Mean nearest-neighbour distance and minimum direct gap for a set of films that contain zirconium

The table lists the mean nearest-neighbour distance and minimum direct gap of 18 films that contain zirconium. All values were calculated with r2SCAN in the unnamed plane-wave code.

| crystal | crystal structure | film | mean nearest-neighbour distance (Å) | minimum direct gap (eV) |
|---|---|---|---|---|
| ZrTiO4(100) | Pmn2_1 | 7.8 Å | 1.85 | 4.3 |
| ZrZnN2(11-20) | P3m1 | 4.9 Å | 1.93 | 2.1 |
| SrZrTiPbO6(100) | I-4 | 11.4 Å | 2.05 | 2.9 |
| ZrCoBi(110) | half-Heusler | 8.8 Å | 2.53 | 0.4 |
| ZrGe2O6(10-11) | – | 12 Å, O at the surface | 1.87 | 3.8 |
| Ba2ZrO4(100) | I4/mmm | 6.3 Å | 2.24 | 2.9 |
| ZrGeTe(100) | P4/nmm | 7.7 Å | 2.79 | 0.4 |
| Sr2ZrTiO6(100) | I4/m | 11.4 Å | 2.05 | 3.4 |
| ZrHfC2(10-10) | R-3m | 3.8 Å | 2.16 | 0.6 |
| ZrSeO(001) | P2_13 | 8.7 Å | 2.21 | 2.2 |
| ZrGeO4(010) | Cmmm | 6.8 Å | 1.90 | 2.4 |
| ZrGeTe4(110) | Cmc2_1 | 7.7 Å | 2.72 | 0.6 |
| Zr2SeO3(010) | – | 10 Å, Se at the surface | 2.21 | 2.3 |
| ZrSO(101) | P4/nmm | 9.3 Å | 2.27 | 1.7 |
| ZrO2(101) | P4_2/nmc | 8.8 Å | 2.06 | 4.3 |
| Zr2Ge4SeO11(10-11) | – | 12 Å, Se at the surface | 1.90 | 2.7 |
| ScZrTaO6(100) | P4_2nm | 9.6 Å | 1.96 | 4.1 |
| BaZrO3(100) | I4/mcm | 9.0 Å | 2.15 | 4.2 |

The mean minimum direct gap is 3.2 eV among the 13 crystals that contain oxygen and 0.8 eV among the remaining ones. A trend links the two properties. When the minimum direct gap is larger, the mean nearest-neighbour distance is usually smaller. Compare BaZrO3(100) with ZrGeO4(010). The minimum direct gap of BaZrO3(100) is larger, at 4.2 eV against 2.4 eV. But its mean nearest-neighbour distance is larger, at 2.15 Å against 1.90 Å.